**A table of density, mean nearest-neighbour distance and band gap for crystals that contain rubidium**

Collected here are 9 crystals that contain rubidium together with their density, mean nearest-neighbour distance and band gap, as calculated in the unnamed plane-wave code with r2SCAN.

```
crystal              density (g/cm³)  mean nearest-neighbour distance (Å)  band gap (eV)
RbIn2Au4 (I4/mcm)             10.973                                2.852          0.000
RbBi2 (cubic Laves)            7.459                                3.605          0.000
RbYb2TlSe2S2 (R3m)             6.490                                2.904          0.000
RbBiF4 (R-3m)                  5.606                                2.398          5.231
RbZn4As3 (P4/mmm)              5.293                                2.654          0.286
RbCuAgBr4 (I-4m2)              3.916                                2.624          0.000
Rb2PtCl6 (Fm-3m)               3.858                                2.602          2.143
RbKAs2F12 (P-1)                3.609                                1.887          6.579
CsRbH2 (P4/mmm)                3.044                                3.106          2.499
```

Crystals with a higher density tend to have a smaller band gap. RbBiF4 and RbCuAgBr4 provide a counterexample. The density of RbBiF4 is higher (5.606 g/cm³ against 3.916 g/cm³), but the band gap of RbBiF4 is larger (5.231 eV against 0.000 eV).